I used VASP with PBEsol to calculate the volume per atom, shear modulus and band gap of 15 crystals that contain magnesium, and the table lists the results.

| crystal | structure | volume per atom (Å³) | shear modulus (GPa) | band gap (eV) |
|---|---|---|---|---|
| MgNi3B | Pm-3m | 11.158 | 52 | 0.0 |
| MgZnPI | P3m1 | 27.793 | 11 | 0.8 |
| Mg4Te3Se | Pmm2 | 31.422 | 12 | 2.0 |
| MgAg2 | cubic Laves | 18.800 | 30 | 0.0 |
| MgZn3O4 | P-43m | 11.842 | 40 | 1.2 |
| MgSiAs2 | Pna2_1 | 23.490 | 27 | 1.3 |
| Mg4TlAg3 | Im-3m | 18.885 | 22 | 0.0 |
| MgAs3P | Pc | 22.124 | 28 | 0.0 |
| MgZnSe2 | R-3m | 19.320 | 35 | 0.3 |
| MgH2 | rutile | 10.003 | 33 | 3.5 |
| MgSiO3 | Cm | 9.905 | 38 | 1.6 |
| YMg2SbC | P4/mmm | 19.181 | 65 | 0.0 |
| Mg4GePb | P4/mmm | 23.890 | 32 | 0.0 |
| MgInHC | P4/mmm | 12.550 | 52 | 0.0 |
| CaMg2CdS4 | Cm | 24.902 | 11 | 2.5 |

A similar volume per atom need not mean a similar shear modulus. MgZnSe2 and YMg2SbC have volumes per atom of 19.320 Å³ and 19.181 Å³, but shear moduli of 35 GPa and 65 GPa. A larger volume per atom usually goes with a lower shear modulus in this table. Compared with MgH2, YMg2SbC has a larger volume per atom, 19.181 Å³ against 10.003 Å³. Its shear modulus, however, is higher: 65 GPa for YMg2SbC and 33 GPa for MgH2.